### Table of longitudinal speed of sound and transverse speed of sound for crystals of space group P4/mmm

For 8 crystals of space group P4/mmm, we report the longitudinal speed of sound and transverse speed of sound as obtained from calculations with optPBE-vdW, run in VASP. The mean atomic mass listed here follows from the formula and is therefore independent of the calculations.

| crystal | mean atomic mass (u) | longitudinal speed of sound (km/s) | transverse speed of sound (km/s) |
|---|---|---|---|
| TiVN2 | 31.71 | 9.5 | 5.44 |
| MnAl2 | 36.30 | 7.2 | 4.36 |
| MnGa2 | 64.79 | 5.1 | 3.02 |
| SrAgO2 | 56.87 | 5.1 | 2.78 |
| MnIn2 | 94.86 | 3.8 | 2.23 |
| InNi2Au | 107.29 | 4.2 | 2.13 |
| InAuPd2 | 131.16 | 4.0 | 1.98 |
| InCu2Au | 109.72 | 3.5 | 1.54 |

- The transverse speed of sound ranges from 1.54 km/s for InCu2Au up to 5.44 km/s for TiVN2.
- The mean atomic masses and transverse speeds of sound in the table broadly move in opposite directions, so that a crystal with a higher mean atomic mass usually has a lower transverse speed of sound.
- Set against SrAgO2, MnGa2 breaks the pattern: with 64.79 u its mean atomic mass is higher than the 56.87 u of SrAgO2, but with 3.02 km/s its transverse speed of sound is higher than the 2.78 km/s of SrAgO2.
- Averaged over the 4 crystals that contain indium, the transverse speed of sound is 1.97 km/s. For the remaining crystals the mean is 3.90 km/s.
- In the series MnAl2 4.36 km/s, MnGa2 3.02 km/s, MnIn2 2.23 km/s, where only one element changes as it moves down its group, the transverse speed of sound falls at every step.